Calculated volumes per atom for crystals that contain tin

The following table gives the volumes per atom of 7 crystals that contain tin. The values are results of PET-MAD-S 1.6 calculations carried out in UPET. Mean atomic masses were obtained from the formulae rather than computed.

| crystal | structure | volume per atom (Å³) | mean atomic mass (u) |
|---|---|---|---|
| MgZn5Sn2Te8 | P3m1 | 32.572 | 100.6 |
| SiSnAs2 | I-42d | 24.441 | 74.2 |
| CuAuSn2 | Pmma | 20.923 | 124.5 |
| CoCuSn2 | P-6m2 | 17.611 | 90.0 |
| Ge7SnC4 | Cm | 15.903 | 56.3 |
| ZnSnN2 | Pna2_1 | 13.470 | 53.0 |
| Si5GeSnC5 | Pm | 12.657 | 32.7 |

Sorting the table by volume per atom shows the mean atomic mass increasing for the most part. A departure from this is found for MgZn5Sn2Te8 and CuAuSn2. Although the volume per atom of MgZn5Sn2Te8 is larger (32.572 Å³ versus 20.923 Å³), its mean atomic mass is lower (100.6 u versus 124.5 u).